# Table of surface energy and mean nearest-neighbour distance for films with (001) faces that contain platinum

For each of 13 films with (001) faces that contain platinum, the table gives the surface energy and mean nearest-neighbour distance as calculated with PET-OMat-S in UPET 0.3.1.

| crystal | crystal structure | film | surface energy (J/m²) | mean nearest-neighbour distance (Å) |
|---|---|---|---|---|
| SrIn2Pt(001) | Cmcm | 4.0 Å | 0.8 | 2.890 |
| Pt(001) | fcc | 11.8 Å | 1.9 | 2.780 |
| Pd2Pt(001) | I4/mmm | 17.8 Å | 1.6 | 2.776 |
| PtMo(001) | Pmma | 9.8 Å | 2.0 | 2.722 |
| VPt2(001) | Immm | 12.6 Å | 2.1 | 2.697 |
| Cu2Pt(001) | I4/mmm | 19.6 Å | 1.6 | 2.563 |
| ZnPt(001) | P2_13 | 7.3 Å | 1.1 | 2.554 |
| PtRuSiGe(001) | P2_1 | 14.7 Å | 1.0 | 2.504 |
| Pt2Ge3(001) | Pnma | 9.3 Å | 1.0 | 2.489 |
| VNiPt(001) | C2/c | 4.3 Å | 2.0 | 2.457 |
| NiPtSiGe(001) | P2_1 | 14.1 Å | 1.0 | 2.367 |
| FePtSi2(001) | P2_1 | 14.1 Å | 1.3 | 2.319 |
| PtP2(001) | Pa-3 | 8.5 Å | 1.3 | 2.241 |

At 2.1 J/m², the surface energy of VPt2(001) is the highest in the table. The surface energy of SrIn2Pt(001), at 0.8 J/m², is the lowest. Within this set of crystals, the mean nearest-neighbour distance cannot be read off from the surface energy. Taking the 3 crystals that contain germanium separately gives a mean surface energy of 1.0 J/m², while the remaining crystals average 1.6 J/m².